### A table of ionisation energy, band gap and electron affinity for films that contain oxygen

Using TPSS in VASP, we obtained the ionisation energy, band gap and electron affinity of 10 films that contain oxygen. The table shows them. All geometries had been optimized with PBEsol before this work.

| crystal | crystal structure | film | ionisation energy (eV) | band gap (eV) | electron affinity (eV) |
|---|---|---|---|---|---|
| TiGeO4(001) | P2_1/c | 7.4 Å | 6.6 | 2.05 | 4.574 |
| SiO2(0001) | P3_221 | 9.1 Å | 8.4 | 3.97 | 4.433 |
| AlGaO3(11-20) | R3m | 7.7 Å | 6.7 | 2.33 | 4.416 |
| Mg3ZnO4(110) | – | 12 Å, Zn at the surface | 5.7 | 1.47 | 4.201 |
| HfO2(001) | P2_1/c | 5.2 Å | 7.1 | 4.60 | 2.527 |
| ZrHfO4(110) | I4_1/a | 7.1 Å | 5.8 | 3.69 | 2.087 |
| LaYSc2O6(010) | Cm | 3.5 Å | 5.2 | 3.11 | 2.059 |
| ZrO2(100) | P4_2/nmc | 5.4 Å | 4.7 | 2.73 | 1.924 |
| Y2HfGeO7(010) | Cm | 13.9 Å | 5.6 | 3.95 | 1.687 |
| Na2O(111) | – | 13 Å, Na at the surface | 3.0 | 1.78 | 1.200 |

In most cases, a larger electron affinity goes with a higher ionisation energy. TiGeO4(001) and HfO2(001) go against this trend. The electron affinity of TiGeO4(001) is larger (4.574 eV against 2.527 eV). Yet its ionisation energy is lower: 6.6 eV against 7.1 eV. On average, the electron affinity is 2.100 eV for the 3 crystals that contain hafnium. For the rest, it is 3.258 eV.